## Table of formation energy and mean nearest-neighbour distance for crystals with the cubic perovskite structure that contain iodine

The formation energy and mean nearest-neighbour distance in this table belong to 8 crystals with the cubic perovskite structure that contain iodine and result from calculations with PET-OMat-S in UPET. Note the difference in origin: the calculations give the other values, while the formula gives the mean atomic mass.

```
crystal  mean atomic mass (u)  formation energy (eV/atom)  mean nearest-neighbour distance (Å)
CsPbI3                  144.2                     -1.1368                               3.4625
TlGeI3                  131.5                     -0.5081                               3.2069
CsGeI3                  117.2                     -0.9473                               3.2564
RbGeI3                  107.8                     -0.8927                               3.2358
KSnI3                   107.7                     -0.9647                               3.3895
KCdI3                   106.4                     -0.9722                               3.2467
KGeI3                    98.5                     -0.8522                               3.2247
NaGeI3                   95.3                     -0.6564                               3.2087
```

Of all entries, CsPbI3 shows the largest mean nearest-neighbour distance (3.4625 Å) and TlGeI3 the smallest (3.2069 Å). You can see a tendency for the mean nearest-neighbour distance to be smaller where the formation energy is higher.

The tendency breaks for CsGeI3 and KCdI3. With -0.9473 eV/atom against -0.9722 eV/atom, the formation energy of CsGeI3 is higher, yet its mean nearest-neighbour distance (3.2564 Å) is larger than that of KCdI3 (3.2467 Å). The series NaGeI3 3.2087 Å, KGeI3 3.2247 Å, RbGeI3 3.2358 Å, CsGeI3 3.2564 Å replaces one element by the next one down its group. The mean nearest-neighbour distance grows at each step.